**Net spin moment per atom, volume per atom and formation energy for a set of crystals of three elements**

Calculations with PBE in VASP 6.6.1 were carried out for 12 crystals of three elements, and the resulting net spin moment per atom, volume per atom and formation energy are collected in the table. The column with the mean atomic mass is derived from the formula, not from the calculated results. Measured volumes are usually slightly smaller than those from PBE, and measured densities correspondingly slightly higher.

| crystal | net moment per atom (μB) | volume per atom (Å³) | mean atomic mass (u) | formation energy (eV/atom) |
|---|---|---|---|---|
| Ni4Au2Ge7 (C2/m) | 0.000 | 16.15 | 87 | -0.18 |
| YNiP (P6_3/mmc) | 0.000 | 16.93 | 60 | -1.25 |
| CrMoSb4 (P2) | 0.000 | 23.65 | 106 | 0.13 |
| TiV2Sn (I4/mcm) | 0.000 | 16.58 | 67 | 0.09 |
| Fe3Os2C (P4_12_12) | 0.000 | 11.46 | 93 | 0.24 |
| MgCu4O5 (R-3m) | 0.112 | 9.61 | 36 | -0.86 |
| CaVIn9 (P6_3/mmc) | 0.246 | 26.63 | 102 | 0.01 |
| NbMnP2 (P-3m1) | 0.495 | 14.43 | 52 | -0.75 |
| CoNi2Cu2 (I4/mmm) | 0.530 | 11.33 | 61 | 0.09 |
| V2Mn12P7 (P-6) | 0.670 | 11.87 | 47 | -0.52 |
| ScFeO3 (R3c) | 0.999 | 11.35 | 30 | -2.31 |
| Nb2Fe21C6 (Fm-3m) | 1.254 | 10.08 | 49 | -0.02 |

Where a crystal has a higher mean atomic mass than another, its net spin moment per atom is in most cases smaller. A counterexample is given by CaVIn9 and YNiP. Although CaVIn9 has the higher mean atomic mass (102 u against 60 u), a larger net spin moment per atom is obtained for it (0.246 μB against 0.000 μB). The same is seen when CoNi2Cu2 is compared with MgCu4O5. Although the mean atomic mass of CoNi2Cu2 is higher (61 u vs. 36 u), the net spin moment per atom of CoNi2Cu2 is larger, at 0.530 μB compared with 0.112 μB for MgCu4O5. A pair with nearly identical mean atomic mass is YNiP and CoNi2Cu2, at 60 u and 61 u. Their values of net spin moment per atom, 0.000 μB and 0.530 μB, are quite different.